**Table of density, refractive index and effective electron mass for crystals that contain fluorine**

This section records the density, refractive index and effective electron mass calculated for 11 crystals that contain fluorine. All values came from PBEsol calculations carried out in VASP.

| crystal | structure | density (g/cm³) | long-wavelength refractive index | electron mass (mₑ) |
|---|---|---|---|---|
| CaAgTeF | P4/nmm | 6.1 | 2.70 | 0.2 |
| BaLiTeF | P4/nmm | 5.1 | 2.20 | 0.5 |
| InF3 | ReO3 type | 4.0 | 1.46 | 0.4 |
| KBaF3 | cubic perovskite | 3.9 | 1.55 | 0.5 |
| ZnF2 | P3_121 | 3.8 | 1.49 | 0.5 |
| Sr2ClF3 | Pn-3m | 3.8 | 1.58 | 0.5 |
| MgZnHF3 | Cmcm | 3.8 | 1.62 | 0.9 |
| Rb3KF4 | Pm-3m | 3.6 | 1.45 | 0.5 |
| Rb4ClF3 | Pm-3m | 3.4 | 1.48 | 0.5 |
| KAlF4 | Cmmm | 2.7 | 1.38 | 0.6 |
| ZnF2 | P6_222 | 2.5 | 1.34 | 0.6 |

On the whole, where the refractive index was higher, the density was higher too. One exception was Sr2ClF3, whose refractive index of 1.58 was higher than the 1.46 of InF3, while its density, 3.8 g/cm³, was lower than that of InF3, 4.0 g/cm³. A further exception was MgZnHF3: its refractive index of 1.62 was higher than that of KBaF3 (1.55), yet its density (3.8 g/cm³) was lower than the 3.9 g/cm³ found for KBaF3. The density ranged from 2.5 g/cm³ for ZnF2 (P6_222) to 6.1 g/cm³ for CaAgTeF.